Volume per atom, basal-plane Drude plasma energy and density of states near the Fermi level of crystals that contain yttrium from calculation

The table below lists the volume per atom, basal-plane Drude plasma energy and density of states near the Fermi level of 13 crystals that contain yttrium, calculated at the PBEsol level with the unnamed plane-wave code.

```
crystal  structure  volume per atom (Å³)  basal-plane Drude plasma energy (eV)  DOS within 0.2 eV of the Fermi level (states/eV per atom)
YZrN2         R-3m                  12.8                                   6.1                                                        0.2
YAg2B2C     I4/mmm                  13.4                                   5.1                                                        0.2
YNi2Si2     I4/mmm                  14.6                                   4.5                                                        0.6
YIr2Si2     I4/mmm                  16.2                                   3.8                                                        0.3
YAl2Si2      P-3m1                  19.6                                   5.6                                                        0.3
YAu2        I4/mmm                  20.2                                   4.8                                                        0.4
YSi2        I4/mmm                  20.8                                   5.5                                                        0.4
YTiGa       P4/nmm                  20.9                                   2.8                                                        1.2
Lu2Y2O      P4/mmm                  22.3                                   3.6                                                        1.1
YTiSn       P4/nmm                  23.3                                   2.7                                                        1.1
La2Y2O      P4/mmm                  24.6                                   4.5                                                        1.2
Y3Mg2In      P-3m1                  26.0                                   2.6                                                        1.0
Y2Si          R-3m                  28.6                                   2.8                                                        1.1
```

The highest basal-plane Drude plasma energy in the table is found for YZrN2, at 6.1 eV, and the lowest for Y3Mg2In, at 2.6 eV. A lower basal-plane Drude plasma energy is mostly found in crystals whose volume per atom is larger. For YSi2 and YNi2Si2 the tendency does not hold. With 20.8 Å³, the volume per atom of YSi2 is larger than the 14.6 Å³ of YNi2Si2, yet its basal-plane Drude plasma energy, 5.5 eV, is higher than 4.5 eV. Another case of this kind is La2Y2O, whose volume per atom of 24.6 Å³ exceeds the 20.9 Å³ of YTiGa, yet whose basal-plane Drude plasma energy of 4.5 eV is higher than the corresponding 2.8 eV. While the volume per atom hardly differs between YSi2 (20.8 Å³) and YTiGa (20.9 Å³), the basal-plane Drude plasma energy does, being 5.5 eV for the former and 2.8 eV for the latter.